The table below covers 15 films that contain platinum and gives the surface energy and mean nearest-neighbour distance of each. PET-MAD-S 1.6 calculations in UPET supply every value.

| crystal | crystal structure | film | surface energy (J/m²) | mean nearest-neighbour distance (Å) |
|---|---|---|---|---|
| PtRu2(001) | Immm | 4.1 Å | 3.07 | 2.4809 |
| Pt2Mo(010) | Immm | 9.8 Å | 2.97 | 2.7060 |
| TaAl2Pt(010) | Pmc2_1 | 5.7 Å | 2.36 | 2.5869 |
| PtRh(11-20) | R-3m | 9.7 Å | 2.34 | 2.6524 |
| CuPt(11-20) | R-3m | 5.5 Å | 2.22 | 2.5540 |
| TiPtSi(110) | half-Heusler | 6.3 Å | 2.20 | 2.4662 |
| Al3Pt2(10-10) | P-3m1 | 3.6 Å | 2.06 | 2.4504 |
| Pt2SiGe(010) | Pmc2_1 | 6.0 Å | 1.72 | 2.3564 |
| PdPt(101) | P4/mmm | 11.4 Å | 1.64 | 2.7467 |
| ZnAgPt2(110) | P4/mmm | 8.1 Å | 1.57 | 2.6405 |
| Ga3Pt2(0001) | P-3m1 | 10.4 Å | 1.24 | 2.5619 |
| ZrPtGe2(100) | Pmn2_1 | 4.1 Å | 1.24 | 2.6072 |
| YPtSb(110) | half-Heusler | 11.5 Å | 1.20 | 2.7735 |
| CuPtSn2(10-10) | P-3m1 | 3.5 Å | 0.93 | 2.6155 |
| Li2PtF6(001) | P4_2/mnm | 4.6 Å | 0.43 | 1.9185 |

In these data, the surface energy does not follow the mean nearest-neighbour distance in any clear way.